Point defects in crystals that contain nitrogen: maximum gap near the Fermi level and maximum atomic spin moment

The table below lists the calculated maximum gap near the Fermi level and maximum atomic spin moment of 12 point defects in crystals that contain nitrogen, obtained with r2SCAN+D3(BJ) in VASP. Structural relaxation was not part of these runs: it had been done before with r2SCAN.

| crystal | crystal structure | defect | max. gap near the Fermi level (eV) | max. spin moment of an atom (μB) |
|---|---|---|---|---|
| LiH2N | I-4 | H vacancy (site 2 of 2), cell of 31 atoms | 1.9 | 0.597 |
| Si3Ge2SnN8 | C2 | Si vacancy (site 2 of 2), cell of 27 atoms | 1.1 | 0.583 |
| Si3N4 | I-43d | Si vacancy, cell of 27 atoms | 3.2 | 0.519 |
| Ge2SiN4 | I-42d | N interstitial, cell of 29 atoms | 0.9 | 0.355 |
| Si5GeN8 | R-3m | C-doped, cell of 28 atoms | 1.5 | 0.345 |
| Al3P2N | P3m1 | Ge-doped, cell of 24 atoms | 0.3 | 0.253 |
| Al5GaN6 | P31m | N vacancy (site 1 of 3), cell of 35 atoms | 2.4 | 0.205 |
| BN | zinc blende | Hg-doped, cell of 54 atoms | 3.6 | 0.163 |
| Mg2SiSnN4 | Pc | N vacancy (site 1 of 4), cell of 31 atoms | 1.2 | 0.142 |
| Si3Sn3N8 | Pm | Al-doped, cell of 28 atoms | 1.8 | 0.136 |
| Sn3N4 | Fd-3m | In-doped, cell of 28 atoms | 0.4 | 0.106 |
| Li4HN | I4_1/a | O-doped, cell of 24 atoms | 2.1 | 0.023 |

Of all entries, the H vacancy in LiH2N shows the largest maximum atomic spin moment (0.597 μB), while O-doped Li4HN shows the smallest (0.023 μB). Comparing maximum atomic spin moment with maximum gap near the Fermi level row by row, no consistent pattern appears. Splitting the table helps. For the 3 crystals that contain germanium, the mean maximum atomic spin moment is 0.428 μB, and for the remaining ones it is 0.238 μB.